**Log entry: mean nearest-neighbour distance and surface energy of films that contain tin**

The numbers in this table are calculated, not measured: mean nearest-neighbour distance and surface energy for 15 films that contain tin, from SevenNet-l3i5 runs in SevenNet.

| crystal | crystal structure | film | mean nearest-neighbour distance (Å) | surface energy (J/m²) |
|---|---|---|---|---|
| GeSnO4(001) | I4_1/a | 10.9 Å | 1.876 | 0.397 |
| Zn2SnO4(010) | Pbam | 14.6 Å | 1.968 | 0.407 |
| ZnSnO3(001) | C2/m | 7.5 Å | 1.979 | 0.784 |
| SrSnO3(001) | Pnma | 8.7 Å | 2.140 | 1.105 |
| Rb2SnF6(11-20) | P-3m1 | 9.3 Å | 2.191 | 0.294 |
| Sc2Ni2Sn(100) | P4/mbm | 3.6 Å | 2.466 | 1.241 |
| Mn2FeSn(100) | Ama2 | 4.2 Å | 2.502 | 1.012 |
| TiFe2Sn(110) | Heusler | 6.3 Å | 2.509 | 1.287 |
| Ni3Sn(0001) | P6_3/mmc | 8.4 Å | 2.547 | 1.302 |
| Ni3Sn4(110) | C2/m | 7.8 Å | 2.571 | 0.836 |
| NiCuAgSn(100) | Pmn2_1 | 8.7 Å | 2.614 | 0.971 |
| NiPtSn2(010) | Pnnm | 10.6 Å | 2.628 | 0.744 |
| SrSnP(100) | P4/nmm | 6.5 Å | 2.629 | 0.588 |
| AuPdSn2(10-10) | P-3m1 | 3.7 Å | 2.724 | 0.450 |
| SnPbTe2(11-20) | R-3m | 9.2 Å | 3.018 | 0.212 |

We see no clear connection between surface energy and mean nearest-neighbour distance for these crystals. On average, the surface energy is 1.019 J/m² for the 5 crystals that contain nickel and 0.654 J/m² for the others.